For 11 crystals with the Heusler structure that contain indium, the lattice parameter a, density and formation energy were calculated with PET-OMat-S, using UPET. The results are given in the following table. Unlike the other columns, the mean atomic mass was derived from the formula of each crystal rather than calculated.

| crystal | a (Å) | density (g/cm³) | mean atomic mass (u) | formation energy (eV/atom) |
|---|---|---|---|---|
| Li2MgIn | 6.706 | 3.4 | 38.25 | -0.24 |
| Li2NdIn | 7.009 | 5.3 | 68.23 | -0.33 |
| MnInCu2 | 6.183 | 8.3 | 74.21 | 0.06 |
| InNi2Ge | 6.125 | 8.8 | 76.21 | -0.03 |
| LiInAg2 | 6.652 | 7.6 | 84.38 | -0.24 |
| TmInCu2 | 6.564 | 9.6 | 102.71 | -0.33 |
| LuInCu2 | 6.536 | 9.9 | 104.22 | -0.32 |
| TmInAg2 | 6.936 | 9.9 | 124.87 | -0.35 |
| LuInAg2 | 6.906 | 10.2 | 126.38 | -0.33 |
| TmInAu2 | 6.923 | 13.6 | 169.42 | -0.70 |
| LuInAu2 | 6.899 | 13.8 | 170.93 | -0.68 |

A tendency was apparent for the formation energy to be lower in crystals whose lattice parameter a was larger. An exception to this tendency was Li2NdIn: its lattice parameter a was larger than that of LuInAu2 (7.009 Å against 6.899 Å), yet its formation energy was higher (-0.33 eV/atom against -0.68 eV/atom).